Worked example with crystals of space group P-3m1 and their density and volume per atom

We calculated the density and volume per atom for 15 crystals of space group P-3m1 and collected the results in the table below. The method was PBE, and the program was VASP.

```
crystal,density (g/cm³),volume per atom (Å³)
Ba3Bi2,5.75,48.0
GeSb4Te7,6.09,33.0
La6N,6.15,32.7
BaCa2P2,2.99,31.0
SnPb2Se3,7.26,29.3
Ag2Cl3,4.39,24.4
RbNbP2,4.28,23.3
Ti2Te2S,5.51,23.1
Mn2Cl3,3.20,22.5
ZrPt2Cl3,8.38,19.4
Si2P3,3.04,16.3
NaAl5O2,2.94,13.4
NaZrO2,4.78,12.7
ZnSi2N,4.45,12.7
Mo2H3,8.29,7.8
```

In this set of crystals, the density told us little about the volume per atom. We saw no clear pattern between them. The density of a crystal is its mean atomic mass over its volume per atom. We took the mass in u and the volume in Å³, then multiplied the quotient by 1.6605 to express the density in g/cm³.